Maximum atomic spin moments of crystals that contain iron

Using VASP 6.6.1 at the LDA level, we have calculated the maximum atomic spin moments of 10 crystals that contain iron, and the table below sets them side by side. The geometries entering these calculations come from a prior relaxation with PBE. We should add that the mean atomic mass does not come from the calculations, since it is fixed by the chemical formula alone.

| crystal | max. spin moment of an atom (μB) | mean atomic mass (u) |
|---|---|---|
| Fe2CoPt (Immm) | 2.72 | 91.43 |
| FeNi3 (Pmmn) | 2.67 | 57.98 |
| Fe5Ni3 (Im-3m) | 2.63 | 56.91 |
| Mn2Fe2Ni (Fmm2) | 2.35 | 56.05 |
| Mn3Fe5 (Im-3m) | 2.02 | 55.50 |
| FeCoSn2 (P6/mmm) | 1.75 | 88.05 |
| Fe3Co3P4 (Pmm2) | 1.38 | 46.82 |
| Fe2WB3 (Amm2) | 1.32 | 54.66 |
| FeHSe2 (Pnnm) | 0.74 | 53.70 |
| MnFeB8 (P2/m) | 0.48 | 19.73 |

The table suggests that the maximum atomic spin moment generally follows the mean atomic mass: crystals whose mean atomic mass is higher mostly have a maximum atomic spin moment that is larger too. FeCoSn2 is one case that doesn't fit. Its mean atomic mass of 88.05 u is higher than the 56.91 u of Fe5Ni3. Its maximum atomic spin moment of 1.75 μB is smaller than the 2.63 μB of Fe5Ni3. For the 3 crystals that contain nickel, the mean maximum atomic spin moment is 2.55 μB, and for all the others it is 1.49 μB.